## Table of density, formation energy and mean nearest-neighbour distance for crystals that contain scandium

This table contains calculated density, formation energy and mean nearest-neighbour distance for 11 crystals that contain scandium. Method: PBEsol. Code: VASP 6.6.1. Mean atomic mass: computed from the formula, independent of the calculations.

```
crystal             mean atomic mass (u)  density (g/cm³)  formation energy (eV/atom)  mean nearest-neighbour distance (Å)
Y3Sc3FeSb2 (Amm2)                   77.9              5.5                       -0.62                               2.8513
ScNi2Sb (Heusler)                   71.0              8.0                       -0.59                               2.6721
CsScBrCl2 (P4/mmm)                  65.7              3.9                       -1.92                               2.7784
LaScHf2O7 (C2/c)                    59.3              6.2                       -3.48                               2.0054
LaSc2BiO6 (P4/mmm)                  53.4              6.8                       -2.80                               2.1774
GdScSi4 (I-4m2)                     52.4              4.9                       -0.55                               2.5218
LaScO3 (P3m1)                       46.4              5.7                       -3.44                               2.1798
Sc3Ga2InN6 (C2/m)                   39.4              6.0                       -1.03                               2.1714
ScGaN2 (P-6m2)                      35.7              4.9                       -1.08                               2.0428
YSc4GaN6 (P4mm)                     35.2              5.0                       -1.66                               2.1561
Sc2TiAlO6 (P4/mmm)                  26.1              4.2                       -2.89                               1.9892
```

The table shows a broad positive relation between mean nearest-neighbour distance and mean atomic mass: a larger mean nearest-neighbour distance usually accompanies a higher mean atomic mass. An exception is LaScO3: its mean nearest-neighbour distance is larger than that of LaScHf2O7 (2.1798 Å against 2.0054 Å), yet its mean atomic mass is lower (46.4 u against 59.3 u). Extremes of mean nearest-neighbour distance: maximum 2.8513 Å (Y3Sc3FeSb2), minimum 1.9892 Å (Sc2TiAlO6).